In the table that follows, 6 films that contain sulfur are listed together with their minimum direct gap, electron affinity and ionisation energy, as calculated with vdW-DF-cx in SIESTA. Prior to these calculations, the structures had been relaxed with r2SCAN.

| crystal | crystal structure | film | minimum direct gap (eV) | electron affinity (eV) | ionisation energy (eV) |
|---|---|---|---|---|---|
| ReMoTe2S2(110) | Imm2 | 10.0 Å | 0.4 | 4.4 | 4.66 |
| NaLuSeS(100) | I4_1md | 11.2 Å | 2.2 | 2.9 | 5.05 |
| CuAgS(010) | Cmcm | 6.7 Å | 1.5 | 4.5 | 5.16 |
| ZnCd2SeS2(100) | I-4m2 | 4.1 Å | 2.2 | 3.5 | 5.76 |
| MgZnSeS(11-20) | R3m | 6.0 Å | 2.8 | 3.1 | 5.92 |
| BaLi2GeS4(100) | I-42m | 16.7 Å | 2.2 | 3.8 | 5.97 |

Among the crystals listed, CuAgS(010) has the largest electron affinity, at 4.5 eV, whereas the smallest electron affinity, 2.9 eV, belongs to NaLuSeS(100). The electron affinity and the minimum direct gap are broadly related in the opposite sense, a larger electron affinity usually going with a smaller minimum direct gap. An exception is provided by CuAgS(010) and ReMoTe2S2(110). The electron affinity is larger for CuAgS(010), at 4.5 eV compared with 4.4 eV, yet the minimum direct gap of CuAgS(010) is larger, at 1.5 eV compared with 0.4 eV.